The table below lists the shear modulus, Fermi velocity, density of states near the Fermi level and Poisson's ratio of 8 crystals of two elements, all calculated with r2SCAN+SOC in the unnamed code.

```
crystal   structure  shear modulus (GPa)  mean Fermi velocity (×10⁵ m/s)  DOS within 0.2 eV of the Fermi level (states/eV per atom)  Poisson's ratio
Al2Mo        P6/mmm                 77.4                            3.98                                                      0.513             0.30
ZrIr3    Cu3Au type                162.4                            4.98                                                      0.650             0.26
AlRu      CsCl type                117.9                            5.72                                                      0.748             0.27
TiRu      CsCl type                116.5                            6.66                                                      0.239             0.28
LaPd3    Cu3Au type                 48.1                            7.91                                                      0.230             0.32
NaBi         P4/mmm                 12.2                            9.59                                                      0.316             0.31
CuAg           Pmmn                 29.6                           10.33                                                      0.283             0.39
HfN       rock salt                165.2                           11.00                                                      0.293             0.26
```

On the whole, crystals with a higher Poisson's ratio have a lower shear modulus, though not every pair follows this. Not every crystal fits, though. LaPd3 has a higher Poisson's ratio than NaBi (0.32 against 0.31), yet a higher shear modulus (48.1 GPa against 12.2 GPa).